The table covers 17 point defects in crystals that contain aluminium. Its columns give the outward shift of the neighbours, maximum shift of a host atom and defect formation energy, computed with PET-OMat-S in UPET 0.3.1.

```
crystal     crystal structure                                                                  defect  mean outward shift of neighbours (Å)  max. shift of a host atom (Å)  defect formation energy (eV)
ScAlGa2N4                P3m1                       Al-on-Ga antisite (site 1 of 2), cell of 32 atoms                                  −0.1                           0.06                          −1.8
AlBN2                    P3m1                                      B-on-Al antisite, cell of 36 atoms                                  −0.2                           0.20                           0.2
AlSnHN2                 P-6m2                                             H vacancy, cell of 29 atoms                                   0.2                           0.18                           0.4
AlAg                     P3m1                              Ag vacancy (site 1 of 4), cell of 31 atoms                                   0.0                           0.05                           0.8
Al3Ga4Sb7                 R3m                       Ga-on-Sb antisite (site 7 of 7), cell of 42 atoms                                  −0.1                           0.20                           1.5
AlGa3In2N6               P3m1                               N vacancy (site 1 of 6), cell of 47 atoms                                   0.0                           0.21                           2.1
AlGaInN3                 P3m1                     N vacancy (next to 3 Ga and 1 In), cell of 23 atoms                                   0.0                           0.19                           2.2
Cr4AlCuSe8              F-43m             Cu-on-Se antisite (next to 3 Cr and 1 Cu), cell of 28 atoms                                   0.1                           0.36                           2.9
Al2SbAs                  C222                              Al vacancy (site 1 of 2), cell of 23 atoms                                  −0.2                           0.50                           3.0
Sc2AlN3                I4/mmm                     N vacancy (next to 4 Al and 2 Sc), cell of 29 atoms                                   0.1                           0.26                           3.0
Cr4AlCuS8               F-43m                                            Cr vacancy, cell of 27 atoms                                   0.1                           0.17                           3.2
Al2GaN3                 P-3m1                     N vacancy (next to 3 Al and 3 Ga), cell of 23 atoms                                   0.0                           0.07                           3.4
Al5Co2               P6_3/mmc                       Al-on-Co antisite (6-fold site), cell of 28 atoms                                   0.1                           0.12                           3.9
AlP               zinc blende                                            Al vacancy, cell of 31 atoms                                   0.0                           0.04                           4.1
LaYAl2O6                  R32                                      Al-on-Y antisite, cell of 40 atoms                                  −0.4                           0.41                           4.1
Sc3AlN4                  Pmmm  Al vacancy, +0.75% biaxial strain in the (100) plane, cell of 31 atoms                                   0.2                           0.25                           6.9
AlAuO2                   R-3m                                            Al vacancy, cell of 27 atoms                                   0.2                           0.21                           7.7
```

The largest maximum shift of a host atom belongs to the Al vacancy in Al2SbAs, with 0.50 Å. The smallest maximum shift of a host atom belongs to the Al vacancy in AlP, with 0.04 Å. Knowing the maximum shift of a host atom of a crystal here does not help to guess its defect formation energy. The defects are neutral. Their energies are for atoms exchanged with the pure elements.